This entry records Poisson's ratio, transverse speed of sound, band gap and isotopically pure lattice thermal conductivity at 300 K of 7 crystals that contain phosphorus. The values were calculated with PBEsol, using the unnamed code.

| crystal | Poisson's ratio | transverse speed of sound (km/s) | band gap (eV) | lattice thermal conductivity at 300 K, single isotopes (W/(m K)) |
|---|---|---|---|---|
| Al2In2BiP3 (Amm2) | 0.2952 | 2.5 | 0.0 | 9.04 |
| In6SbAs3P2 (P3m1) | 0.3028 | 2.2 | 0.0 | 9.17 |
| In3SbAsP (P3m1) | 0.2993 | 2.1 | 0.0 | 9.74 |
| Ga6SbP5 (P3m1) | 0.2643 | 3.1 | 0.0 | 23.44 |
| Al5InP6 (C222) | 0.2802 | 3.9 | 1.5 | 26.25 |
| In2AsP (P3m1) | 0.2963 | 2.3 | 0.0 | 30.27 |
| Al7As6P (R3m) | 0.2694 | 3.4 | 1.3 | 46.51 |

A tendency showed between transverse speed of sound and Poisson's ratio: as one rose, the other mostly fell. Al5InP6 and Ga6SbP5 did not fit the tendency. Al5InP6 had the higher transverse speed of sound, 3.9 km/s against 3.1 km/s, and still the higher Poisson's ratio, 0.2802 against 0.2643. In Poisson's ratio, the table spanned 0.2643 (Ga6SbP5) to 0.3028 (In6SbAs3P2). The band gaps from PBEsol are likely to be smaller than measured band gaps, as is usual for this method.